**Mean nearest-neighbour distance, Young's modulus and maximum zone-centre phonon frequency without LO shift of crystals that contain silicon**

In this exercise we look at 17 crystals that contain silicon. Their mean nearest-neighbour distance, Young's modulus and maximum zone-centre phonon frequency without LO shift were calculated with PET-OMAD-S, using UPET 0.3.1, and are listed in the table. The mean atomic mass is not a result of the calculations. It follows directly from the formula.

| crystal | mean atomic mass (u) | mean nearest-neighbour distance (Å) | Young's modulus (GPa) | max. phonon at Γ, no LO shift (cm⁻¹) |
|---|---|---|---|---|
| Si4GePbN8 (R3m) | 36 | 1.886 | 379 | 858 |
| Si2As2O (Cmc2_1) | 44 | 1.944 | 75 | 845 |
| W2Si3C5 (I-4m2) | 51 | 1.921 | 145 | 842 |
| HfSi2C3 (Cmc2_1) | 45 | 1.930 | 231 | 826 |
| Si3Ge3PbC (P3m1) | 65 | 2.250 | 112 | 711 |
| HfTa3Si8 (Amm2) | 79 | 2.519 | 187 | 462 |
| SiSe2 (P4_12_12) | 62 | 2.275 | 37 | 462 |
| Si5Sn3 (Pm) | 62 | 2.436 | 81 | 462 |
| Si2Ge2Sn (R3m) | 64 | 2.451 | 78 | 453 |
| TiVWSi6 (P2) | 50 | 2.496 | 309 | 424 |
| Ti3VSi3Ge (Pm) | 44 | 2.547 | 136 | 405 |
| HfWSi (Ima2) | 130 | 2.599 | 239 | 402 |
| Pt4Si3Ge (Pm) | 117 | 2.429 | 160 | 401 |
| ZrTiWSi6 (P2) | 55 | 2.551 | 266 | 391 |
| Sc2Ru2SiGe (Pmn2_1) | 65 | 2.538 | 127 | 367 |
| NbAgSi2 (P4/nmm) | 64 | 2.623 | 175 | 336 |
| PdPtSi (half-Heusler) | 110 | 2.450 | 114 | 326 |

Looking at the Young's modulus column, the highest value belongs to Si4GePbN8 (379 GPa) and the lowest to SiSe2 (37 GPa). Sorting by mean nearest-neighbour distance does not bring the Young's modulus into any recognisable order for this set.